These are calculated values, not measured ones: net spin moment per atom and density of states near the Fermi level for 15 films that contain copper, computed with r2SCAN using the unnamed plane-wave code. The crystal structures were relaxed with PBEsol beforehand, and these calculations use those geometries.

\begin{tabular}{lrrrr}
\hline
crystal & crystal structure & film & net moment per atom (μB) & DOS within 0.2 eV of the Fermi level (states/eV per atom) \\
\hline
Ni3Cu(111) & – & 8 Å, Cu at the surface & 0.48 & 1.02 \\
Fe3Co4Ni6Cu2(100) & – & 11 Å, Cu at the surface & 1.31 & 0.81 \\
CoNiCu(100) & I4mm & 6.2 Å & 0.90 & 0.80 \\
MnCo2Ni2CuPt2(110) & – & 8 Å, Cu at the surface & 1.25 & 0.72 \\
Fe3Cu(001) & – & 14 Å, Cu at the surface & 1.98 & 0.72 \\
CoCuPt2(110) & Pmmm & 8.6 Å & 0.69 & 0.68 \\
AlCoCu(110) & I4mm & 4.0 Å & 0.50 & 0.67 \\
Co2Cu(001) & P2/m & 18.2 Å & 1.23 & 0.66 \\
ZnAlCo4Cu2(001) & – & 8 Å, Zn at the surface & 0.79 & 0.64 \\
Al6Co5Ni4Cu5(110) & – & 10 Å, Ni at the surface & 0.41 & 0.54 \\
CoNiCu4(11-20) & R-3m & 3.8 Å & 0.44 & 0.54 \\
CoCu2(110) & C2/m & 7.1 Å & 0.63 & 0.53 \\
CoCu3(001) & Cmcm & 7.0 Å & 0.47 & 0.51 \\
CoCu2Ag(11-20) & P-6m2 & 5.2 Å & 0.48 & 0.43 \\
CsCuBrCl2(100) & Cmcm & 14.5 Å & 0.20 & 0.38 \\
\hline
\end{tabular}

There is a tendency for the net spin moment per atom to be larger where the density of states near the Fermi level is higher. Compare Ni3Cu(111) with Co2Cu(001): at 1.02 states/eV per atom against 0.66 states/eV per atom, the density of states near the Fermi level of Ni3Cu(111) is higher, while its net spin moment per atom of 0.48 μB is smaller than the 1.23 μB of Co2Cu(001). The density of states near the Fermi level ranges from 0.38 states/eV per atom for CsCuBrCl2(100) up to 1.02 states/eV per atom for Ni3Cu(111). For the 6 crystals that contain nickel, the mean density of states near the Fermi level comes to 0.74 states/eV per atom, compared with 0.58 states/eV per atom for all other entries.